Calculations with WC in SIESTA were carried out for 9 crystals of space group P3m1. The resulting minimum direct gaps are summarized in the table. The crystal structures had previously been relaxed with r2SCAN. The column of mean atomic masses is given by the formula of each crystal rather than by the calculations.

| crystal | minimum direct gap (eV) | mean atomic mass (u) |
|---|---|---|
| MgZn2CdS4 | 1.71 | 49 |
| SiC2 | 3.14 | 17 |
| YScAlN3 | 1.42 | 34 |
| AlInAsP | 0.83 | 62 |
| HfSiC2 | 1.15 | 58 |
| GeC | 3.20 | 42 |
| ScAlInN3 | 2.15 | 38 |
| TiSi2C3 | 1.20 | 23 |
| Al2GaSb3 | 0.51 | 81 |

The minimum direct gap is largest for GeC (3.20 eV) and smallest for Al2GaSb3 (0.51 eV). Across the table, a higher mean atomic mass mostly coincides with a smaller minimum direct gap. The tendency does not hold for GeC and TiSi2C3. With a mean atomic mass of 42 u, GeC exceeds TiSi2C3 (23 u), but its minimum direct gap, 3.20 eV, is larger than that of TiSi2C3, 1.20 eV. A mean minimum direct gap of 1.23 eV is obtained for the 4 crystals that contain aluminium, and one of 2.08 eV for the rest. Calculations of this kind do not show whether all of these crystals can be made, and some of them exist only on paper.